## Density of states near the Fermi level and Fermi velocity of crystals of space group P4/mmm, calculated values

For this sheet I ran PW91 calculations in FLEUR on 16 crystals of space group P4/mmm. The table gives the resulting density of states near the Fermi level and Fermi velocity. Before these calculations, I relaxed the crystal structures with PBEsol. I did not calculate the mean atomic mass. It is fixed by the chemical formula alone.

```
crystal,DOS within 0.2 eV of the Fermi level (states/eV per atom),mean Fermi velocity (×10⁵ m/s),mean atomic mass (u)
NaSb,0.31,11.676,72.38
MgPbBi2,0.50,9.424,162.37
ZnNi,0.30,7.286,62.04
ZrGeN2,0.39,6.910,47.97
ZrVB2,0.38,6.179,40.95
Al2RhRu,0.39,5.944,64.49
ZrVC2,0.47,4.030,41.55
Ti2RhRu,0.79,3.846,74.93
TiAl,0.87,3.769,37.42
Fe3Co,0.65,3.116,56.62
Ti2AlCu,1.14,3.015,46.57
ZrVSi2,0.76,2.943,49.58
Ti2AlRu,0.92,2.642,55.95
Ag2RhRu,1.65,2.542,104.93
ZrVGe2,0.81,2.375,71.86
MnNi3,1.27,1.900,57.75
```

The Fermi velocity and the density of states near the Fermi level tend to move in opposite directions: where the Fermi velocity is higher, the density of states near the Fermi level is mostly lower. I note an exception in MgPbBi2 and ZrVB2: MgPbBi2 has the higher Fermi velocity (9.424 ×10⁵ m/s, against 6.179 ×10⁵ m/s for ZrVB2), while its density of states near the Fermi level of 0.50 states/eV per atom is higher than the 0.38 states/eV per atom of ZrVB2. A further exception is TiAl against ZrVSi2: TiAl has the higher Fermi velocity (3.769 ×10⁵ m/s versus 2.943 ×10⁵ m/s), but its density of states near the Fermi level is higher, at 0.87 states/eV per atom compared with 0.76 states/eV per atom.